This log entry collects the density of states near the Fermi level and Fermi velocity of 14 crystals that contain ruthenium, calculated at the TPSS level in VASP 6.6.1. Structures were relaxed beforehand with PBEsol. The column for mean atomic mass is fixed by each formula and was not calculated.

```
crystal   structure  DOS within 0.2 eV of the Fermi level (states/eV per atom)  mean atomic mass (u)  mean Fermi velocity (×10⁵ m/s)
AgIrRu2        C2/m                                                       1.32                   126                            3.02
PtRu3          Immm                                                       1.41                   125                            3.31
CoRuWMo        Pmmm                                                       0.80                   110                            5.34
TaCoRuMo       Pmmm                                                       1.01                   109                            4.58
CoRu3          Immm                                                       1.38                    91                            2.82
NiRu3          Immm                                                       1.09                    90                            3.52
Nb2CuRu      P4/mmm                                                       0.77                    88                            3.34
TaAl2Ru      I4/mmm                                                       0.89                    84                            4.43
AlRu3          Immm                                                       0.90                    83                            3.23
CoRu           R-3m                                                       1.29                    80                            4.31
Ti2RuMo      P4/mmm                                                       0.74                    73                            5.20
CoNi2Ru       P-6m2                                                       1.33                    69                            2.58
Ti2CuRu      P4/mmm                                                       0.95                    65                            2.71
Al2CuRu      P4/mmm                                                       0.29                    55                            6.71
```

- Of all entries, Al2CuRu comes out with the highest Fermi velocity (6.71 ×10⁵ m/s) and CoNi2Ru with the lowest Fermi velocity (2.58 ×10⁵ m/s).
- On the whole, Fermi velocity and density of states near the Fermi level move in opposite directions. Where the Fermi velocity is higher, the density of states near the Fermi level is mostly lower.
- An exception is PtRu3 against Ti2CuRu. Its Fermi velocity is higher (3.31 ×10⁵ m/s against 2.71 ×10⁵ m/s), yet its density of states near the Fermi level is higher (1.41 states/eV per atom against 0.95 states/eV per atom).